# Elastic constant C13, shear modulus and minimum optical phonon frequency of crystals of space group P3m1 that contain copper

The table lists the elastic constant C13, shear modulus and minimum optical phonon frequency of 8 crystals of space group P3m1 that contain copper, calculated with EAM in LAMMPS. The mean atomic mass is not a calculated result. It follows from the formula.

```
crystal       mean atomic mass (u)  C13 (GPa)  shear modulus (GPa)  min. optical phonon at Γ (cm⁻¹)
Fe2NiCu                       58.5      63.49                   40                            67.11
Ti2CuAg                       66.8      70.47                   34                            65.23
AlCuPt2                      120.2     108.68                   47                            57.06
Al7Co2Ni2Cu4                  45.2      70.68                   23                            43.04
Co7Cu3                        60.3      90.95                   63                            38.97
Co10NiCu                      59.3     110.18                   67                            34.87
Co6Ni5Cu                      59.2      92.43                   69                            33.99
AlCo3Cu4                      57.2      52.24                   40                            33.34
```

In the table, Co10NiCu has the highest elastic constant C13, at 110.18 GPa, and AlCo3Cu4 has the lowest elastic constant C13, at 52.24 GPa. The elastic constant C13 and the shear modulus tend to rise together. Al7Co2Ni2Cu4 and AlCo3Cu4 run against this tendency. Al7Co2Ni2Cu4 has the higher elastic constant C13, 70.68 GPa against 52.24 GPa, but its shear modulus, 23 GPa, is lower than the 40 GPa of AlCo3Cu4. AlCuPt2 and Co10NiCu have nearly the same elastic constant C13 (108.68 GPa and 110.18 GPa) but clearly different values of shear modulus (47 GPa and 67 GPa).